# The volume per atom and density of crystals of space group Cmmm that contain chlorine

This table collects calculated volume per atom and density for 14 crystals of space group Cmmm that contain chlorine. The calculations were carried out in VASP with PBE. The mean atomic mass is fixed by the formula, so it is not one of the calculated results.

| crystal | volume per atom (Å³) | density (g/cm³) | mean atomic mass (u) |
|---|---|---|---|
| Zn2In2Cl5 | 49.1 | 2.0 | 59.7 |
| PdCl4 | 26.1 | 3.2 | 49.6 |
| Cl | 43.7 | 1.3 | 35.5 |
| Al4Cl | 22.6 | 2.1 | 28.7 |
| Na3Cl2 | 25.3 | 1.8 | 28.0 |
| Nd2ScCl2 | 24.5 | 5.5 | 80.9 |
| AgPbCl3 | 36.3 | 3.9 | 84.3 |
| Zr2Br3Cl | 25.7 | 4.9 | 76.3 |
| Al3Cl | 18.4 | 2.6 | 29.1 |
| Be2SbCl | 20.3 | 3.6 | 43.8 |
| GeCl2 | 28.4 | 2.8 | 47.8 |
| Nd2Y2Cl | 42.2 | 4.0 | 100.3 |
| WCl | 16.9 | 10.8 | 109.6 |
| TiClF | 21.6 | 2.6 | 34.1 |

- WCl comes out with the highest density in the table, 10.8 g/cm³, whilst Cl has the lowest density, 1.3 g/cm³.
- On the whole, crystals with a higher mean atomic mass also have a higher density, although the pattern is not perfect.
- Zn2In2Cl5 and Be2SbCl are a case where the tendency fails, since Zn2In2Cl5 has the higher mean atomic mass (59.7 u compared with 43.8 u) but a density that is lower (2.0 g/cm³ compared with 3.6 g/cm³).
- Although the atoms of Zn2In2Cl5 are heavier, it is the less dense of the two because they take up more room, with a volume per atom of 49.1 Å³ compared with 20.3 Å³ for Be2SbCl. Density is the mean atomic mass divided by the volume per atom, so this fully accounts for the difference.
- Another case that does not fit is Cl against Al4Cl. Although Cl has the higher mean atomic mass, at 35.5 u rather than 28.7 u, its density of 1.3 g/cm³ is lower than the 2.1 g/cm³ calculated for Al4Cl.
- The volume per atom of Cl is 43.7 Å³, whereas that of Al4Cl is 22.6 Å³. This is why Cl is less dense even though its atoms are heavier, as density is simply the mean atomic mass divided by the volume per atom.

Measured densities are usually slightly higher than those from PBE, because PBE tends to give slightly larger volumes.